**Mean nearest-neighbour distance and Fermi velocity for crystals of space group P-6m2 that contain ruthenium**

Below are 9 crystals of space group P-6m2 that contain ruthenium with their mean nearest-neighbour distance and Fermi velocity. All values come from PBEsol calculations run in Quantum ESPRESSO.

| crystal | mean nearest-neighbour distance (Å) | mean Fermi velocity (×10⁵ m/s) |
|---|---|---|
| RhRu3 | 2.6210 | 5.55 |
| Al3Ru | 2.6036 | 5.30 |
| CuRu3 | 2.5961 | 5.10 |
| PtRu3 | 2.6373 | 5.09 |
| Cu3Ru | 2.5358 | 4.42 |
| NiIrRu2 | 2.5693 | 4.01 |
| NbRuCN | 2.0336 | 3.85 |
| NiPtRu2 | 2.5616 | 3.11 |
| CoNi2Ru | 2.4742 | 2.54 |

The Fermi velocity and the mean nearest-neighbour distance tend to rise together: where the Fermi velocity is higher, the mean nearest-neighbour distance is usually larger. Al3Ru goes against this tendency. Its Fermi velocity is higher than that of PtRu3 (5.30 ×10⁵ m/s against 5.09 ×10⁵ m/s), yet its mean nearest-neighbour distance is smaller (2.6036 Å against 2.6373 Å). Of all entries, PtRu3 reaches the largest mean nearest-neighbour distance with 2.6373 Å, while NbRuCN stays at 2.0336 Å, the smallest value listed.